# Calculated maximum zone-centre phonon frequency without LO shift and mean nearest-neighbour distance of crystals of space group R3

The table below lists the maximum zone-centre phonon frequency without LO shift and mean nearest-neighbour distance of 13 crystals of space group R3, as calculated with MACE-MPA-0 in MACE 0.3.16.

| crystal | max. phonon at Γ, no LO shift (cm⁻¹) | mean nearest-neighbour distance (Å) |
|---|---|---|
| TiZn2SiO6 | 770.07 | 1.87 |
| ZnCdSiGeO6 | 705.79 | 1.88 |
| FeNi2TeO6 | 654.22 | 2.00 |
| HfTiCd2O6 | 679.92 | 2.04 |
| Sc2TiInO6 | 539.93 | 2.06 |
| MgTeO | 419.57 | 2.11 |
| Y2ScInO6 | 577.21 | 2.15 |
| BaCdSn2O6 | 592.02 | 2.16 |
| RbLiBi2O6 | 608.01 | 2.19 |
| CsLiBi2O6 | 557.34 | 2.21 |
| Cr3FeSi4 | 428.59 | 2.31 |
| Mg2TiGeS6 | 348.31 | 2.38 |
| Ru8Si7Ge | 427.54 | 2.41 |

Where the maximum zone-centre phonon frequency without LO shift is higher, the mean nearest-neighbour distance is usually smaller. This does not hold for RbLiBi2O6 and Sc2TiInO6. The maximum zone-centre phonon frequency without LO shift is 608.01 cm⁻¹ for RbLiBi2O6 and 539.93 cm⁻¹ for Sc2TiInO6, while the mean nearest-neighbour distance is 2.19 Å and 2.06 Å, so the mean nearest-neighbour distance of RbLiBi2O6 is larger. Likewise, CsLiBi2O6 has a higher maximum zone-centre phonon frequency without LO shift than MgTeO (557.34 cm⁻¹ and 419.57 cm⁻¹, respectively), while the mean nearest-neighbour distance of CsLiBi2O6, 2.21 Å, is larger than the value of 2.11 Å found for MgTeO. Of the crystals in the table, Ru8Si7Ge has the largest mean nearest-neighbour distance, at 2.41 Å, and TiZn2SiO6 the smallest, at 1.87 Å.